Calculated values of mean nearest-neighbour distance and formation energy for a set of crystals of space group P4/mmm

For this table we calculated the mean nearest-neighbour distance and formation energy of 8 crystals of space group P4/mmm, using optB88-vdW as implemented in VASP.

\begin{tabular}{lrr}
\hline
crystal & mean nearest-neighbour distance (Å) & formation energy (eV/atom) \\
\hline
Sn2TeSe & 3.12 & -0.375 \\
NbRh & 2.80 & -0.436 \\
Sn4TeSe2S & 2.97 & -0.450 \\
Al3NiRh2 & 2.56 & -0.926 \\
HfTiC2 & 2.25 & -0.975 \\
Ca2GaSbO6 & 2.08 & -2.402 \\
Ba2GaSbO6 & 2.17 & -2.420 \\
Sr2GaSbO6 & 2.11 & -2.470 \\
\hline
\end{tabular}

Crystals with a larger mean nearest-neighbour distance tend to have a higher formation energy as well, though not in every case. One exception is Sn4TeSe2S. Its mean nearest-neighbour distance is larger than that of NbRh (2.97 Å against 2.80 Å), yet its formation energy is lower (-0.450 eV/atom against -0.436 eV/atom). Along Ca2GaSbO6 2.08 Å, Sr2GaSbO6 2.11 Å, Ba2GaSbO6 2.17 Å, where one element descends its group, the mean nearest-neighbour distance climbs steadily from one member to the next.